Using LDA as implemented in the unnamed code, the outward shift of the neighbours and maximum shift of a host atom were computed for 7 point defects in crystals that contain germanium. The table summarizes these values.

```
crystal       crystal structure                                                      defect  mean outward shift of neighbours (Å)  max. shift of a host atom (Å)
SiGe9                       R3m                  Ge vacancy (site 6 of 9), cell of 29 atoms                                -0.387                            0.5
Si3Ge3Sn2C2                 R3m           Ge-on-Sn antisite (4-fold site), cell of 30 atoms                                -0.163                            0.2
SiGe2SnO8                  C2/m         O vacancy (next to 2 Ge and 1 Sn), cell of 35 atoms                                -0.129                            0.5
HfSi2GeSn2N8                 Pm                   N vacancy (site 5 of 8), cell of 27 atoms                                -0.098                            0.3
SiGe3                      C2/m           Si-on-Ge antisite (site 1 of 3), cell of 32 atoms                                -0.038                            0.0
PdPtSiGe                     Pm  Ge vacancy (next to 4 Pd, 2 Pt and 2 Si), cell of 31 atoms                                -0.019                            0.1
Ge3Sn                      P3m1           Sn-on-Ge antisite (site 5 of 6), cell of 32 atoms                                 0.110                            0.1
```

As a rule, though not without exceptions, the crystals whose maximum shift of a host atom is larger are those whose outward shift of the neighbours is smaller. Not every pair follows this rule. With 0.1 Å against 0.0 Å, the Sn-on-Ge antisite in Ge3Sn has a larger maximum shift of a host atom than the Si-on-Ge antisite in SiGe3, but its outward shift of the neighbours is larger: 0.110 Å compared with -0.038 Å.